The following table presents the longitudinal speed of sound, Debye temperature and density of 10 crystals that contain silicon, as calculated with MACE-MPA-0 using MACE 0.3.16. It should be recognized that such calculations cannot determine whether every crystal listed can actually be prepared. Several are known only from theory.

```
crystal            longitudinal speed of sound (km/s)  elastic Debye temperature (K)  density (g/cm³)
ZrPtSi2 (Pmn2_1)                                  4.8                         296.95             9.04
RuMoSi4 (Cmme)                                    7.3                         567.90             6.53
CoIrSi2 (Pmc2_1)                                  5.5                         418.94             9.80
ThHfSi2O8 (I-4m2)                                 6.3                         460.83             6.65
W2Si3Ge (P4mm)                                    7.0                         565.79            10.45
Zr2TiWSi4 (Pm)                                    6.3                         476.99             6.85
BaZrAl4Si4 (P2/m)                                 5.7                         377.15             3.57
Si11Sn (P3m1)                                     7.1                         471.58             2.73
Si2GeSnO8 (Cmm2)                                  8.8                         800.60             5.46
Pt4Si3Ge (Pm)                                     4.6                         295.97            12.50
```

The Debye temperature ranges from 295.97 K for Pt4Si3Ge to 800.60 K for Si2GeSnO8. Crystals with a higher longitudinal speed of sound generally have a higher Debye temperature as well, although the relation is not strict. One deviation concerns BaZrAl4Si4 and CoIrSi2. The longitudinal speed of sound is higher for BaZrAl4Si4, at 5.7 km/s against 5.5 km/s, but the Debye temperature of BaZrAl4Si4, 377.15 K, is lower than that of CoIrSi2, 418.94 K. The 3 crystals that contain zirconium have a mean Debye temperature of 383.70 K, while the remaining crystals have a mean of 511.66 K.